# Calculated mean nearest-neighbour distance and formation energy of crystals of three elements

Calculated values of mean nearest-neighbour distance and formation energy are given for 10 crystals of three elements. All calculations were carried out in UPET at the PET-OMat-S level.

<table>
<tr><th>crystal</th><th>mean nearest-neighbour distance (Å)</th><th>formation energy (eV/atom)</th></tr>
<tr><td>CdHg4Se5 (I-4m2)</td><td>2.707</td><td>-0.278</td></tr>
<tr><td>In2Ni3Cu3 (R-3m)</td><td>2.591</td><td>-0.004</td></tr>
<tr><td>AlCu2Ag (P2/m)</td><td>2.669</td><td>-0.045</td></tr>
<tr><td>NbSbTe8 (P4/m)</td><td>2.927</td><td>-0.141</td></tr>
<tr><td>YCu2Ge2 (I4/mmm)</td><td>2.572</td><td>-0.515</td></tr>
<tr><td>CeGa2Ir2 (I4/mmm)</td><td>2.645</td><td>-0.662</td></tr>
<tr><td>La5Pb3Br (P6_3/mcm)</td><td>3.294</td><td>-0.885</td></tr>
<tr><td>GaIn2As3 (P6_3mc)</td><td>2.588</td><td>-0.239</td></tr>
<tr><td>In5Sb3As2 (R3m)</td><td>2.766</td><td>-0.142</td></tr>
<tr><td>Co3InN (Pm-3m)</td><td>2.085</td><td>-0.069</td></tr>
</table>

Of all entries, In2Ni3Cu3 has the highest formation energy, at -0.004 eV/atom, and La5Pb3Br the lowest, at -0.885 eV/atom. In this table, the formation energy does not follow the mean nearest-neighbour distance in any clear way.